Bismuth-doped crystals, calculated maximum gap near the Fermi level and substitution energy

For 8 bismuth-doped crystals, CP2K 2026.2 calculations at the PBE level give the maximum gap near the Fermi level and substitution energy shown below.

| crystal | crystal structure | defect | max. gap near the Fermi level (eV) | substitution energy (eV) |
|---|---|---|---|---|
| La2TiPbO6 | R-3 | Bi-doped, cell of 40 atoms | 1.07 | 7.9 |
| HfSi5N8 | Pm | Bi-doped, cell of 42 atoms | 1.34 | 7.7 |
| HfSiC2 | R3m | Bi-doped, +2.25% biaxial strain in the (0001) plane, cell of 28 atoms | 1.26 | 4.6 |
| SiGeS4 | I-4 | Bi-doped, cell of 30 atoms | 1.29 | 2.7 |
| Lu2CdS4 | spinel | Bi-doped, cell of 28 atoms | 1.39 | 2.1 |
| TiSnPb2O6 | P4mm | Bi-doped, cell of 40 atoms | 1.40 | 2.0 |
| Si5Ge | P-3m1 | Bi-doped, cell of 36 atoms | 0.58 | 2.0 |
| Sb2TeSe2 | – | Bi-doped, sheet, cell of 35 atoms | 0.61 | 1.2 |

Maximum gap near the Fermi level and substitution energy are not clearly related in these data.

Each defect is neutral, and its energy refers to exchange of atoms with the pure elements.